## Effective hole mass, density and band gap calculated for crystals of four elements

For 9 crystals of four elements, the effective hole mass, density and band gap were calculated with PBEsol using VASP and are given below.

| crystal | hole mass (mₑ) | density (g/cm³) | band gap (eV) |
|---|---|---|---|
| AlInHgSe4 (I-4) | 0.230 | 5.753 | 0.890 |
| BaSrLi2Br6 (P4/mmm) | 0.723 | 4.590 | 3.174 |
| Li2TaVO6 (R3) | 1.829 | 5.719 | 2.411 |
| MgZn2BeTe4 (P3m1) | 0.319 | 5.047 | 1.645 |
| Ba2ZrHfN4 (P4mm) | 0.446 | 7.005 | 0.991 |
| Cs2TiAg2Se4 (P4_2/mcm) | 0.488 | 5.323 | 1.228 |
| MgTi2P2O10 (P2_1/c) | 2.721 | 3.265 | 3.244 |
| Na2LiBr2Cl (P3m1) | 1.004 | 3.037 | 4.281 |
| Li4Mg4As3P (P-43m) | 0.300 | 2.776 | 1.215 |

As a tendency, the band gap is larger for the crystals with a larger effective hole mass. Li2TaVO6 and BaSrLi2Br6 run against this tendency. The effective hole mass is 1.829 mₑ for Li2TaVO6 and 0.723 mₑ for BaSrLi2Br6, but the band gap of Li2TaVO6, 2.411 eV, is smaller than that of BaSrLi2Br6, 3.174 eV. Some of these crystals exist only on paper, and calculations of this kind do not show which of them can be made.